Net spin moment per atom and Fermi velocity across crystals of three elements

Below are calculated values of the net spin moment per atom and Fermi velocity for 6 crystals of three elements. The method throughout was PBE+U, run in the unnamed plane-wave code. The geometries used here come from an earlier relaxation with PBEsol. Unlike the other columns, the mean atomic mass is not a computed quantity but follows from the formula.

| crystal | structure | net moment per atom (μB) | mean atomic mass (u) | mean Fermi velocity (×10⁵ m/s) |
|---|---|---|---|---|
| ErZrC2 | R-3m | 0.752 | 70.6 | 6.667 |
| TmInAu2 | Heusler | 0.259 | 169.4 | 8.889 |
| DyPtBi | half-Heusler | 1.627 | 188.9 | 0.507 |
| TmInCu2 | Heusler | 0.382 | 102.7 | 1.360 |
| TmInAg2 | Heusler | 0.350 | 124.9 | 1.510 |
| TmInFe2 | Heusler | 1.434 | 98.9 | 1.459 |

For net spin moment per atom, the extremes are DyPtBi at 1.627 μB and TmInAu2 at 0.259 μB, the former being the largest and the latter the smallest in the set. Taken across the table, the crystals with the larger net spin moment per atom mostly show the lower Fermi velocity. Compare ErZrC2 and TmInCu2. Although ErZrC2 has the larger net spin moment per atom (0.752 μB, with 0.382 μB for TmInCu2), its Fermi velocity is higher, at 6.667 ×10⁵ m/s against 1.360 ×10⁵ m/s. TmInCu2 0.382 μB, TmInAg2 0.350 μB, TmInAu2 0.259 μB: here one element moves down its group whilst the others stay fixed, and each step brings a fall in net spin moment per atom.